Listed here are 8 point defects in crystals that contain sulfur, each with its defect formation energy, gap between filled and empty levels, outward shift of the neighbours and maximum shift of a host atom as calculated in the unnamed code at the r2SCAN level.

| crystal | crystal structure | defect | defect formation energy (eV) | gap between filled and empty levels (eV) | mean outward shift of neighbours (Å) | max. shift of a host atom (Å) |
|---|---|---|---|---|---|---|
| BeCd3Se2S2 | Cmm2 | Cd-on-Be antisite, cell of 32 atoms | 0.4 | 1.69 | 0.36 | 0.4 |
| Pb7TeSeS5 | R3m | Pb vacancy (site 4 of 7), cell of 41 atoms | 2.4 | 0.00 | 0.11 | 0.2 |
| PbSb2S3O3 | Cm | Sb vacancy, cell of 26 atoms | 4.4 | 0.55 | 0.52 | 1.6 |
| MgZnSeS | P3m1 | Zn vacancy (next to 3 S and 1 Se), cell of 47 atoms | 4.6 | 0.00 | 0.01 | 0.3 |
| Mg4ZnHgSe2S4 | Cm | Mg vacancy (site 3 of 4), cell of 23 atoms | 4.8 | 1.41 | 0.26 | 0.8 |
| GaInS3 | R3c | Ga vacancy, cell of 39 atoms | 4.9 | 0.00 | 0.12 | 0.2 |
| SiS2 | I-42d | S-on-Si antisite, cell of 24 atoms | 5.9 | 1.05 | 0.13 | 0.5 |
| MgS | rock salt | Mg vacancy, cell of 31 atoms | 6.0 | 0.00 | 0.07 | 0.1 |

As a rule of thumb for this table, a larger gap between filled and empty levels goes along with a larger outward shift of the neighbours, though not in every case. One exception to this is the Mg vacancy in Mg4ZnHgSe2S4, which has a larger gap between filled and empty levels than the Sb vacancy in PbSb2S3O3 (1.41 eV against 0.55 eV), yet its outward shift of the neighbours of 0.26 Å is smaller than the 0.52 Å of the Sb vacancy in PbSb2S3O3. We consider only neutral defects, with energies taken for atoms exchanged with the pure elements.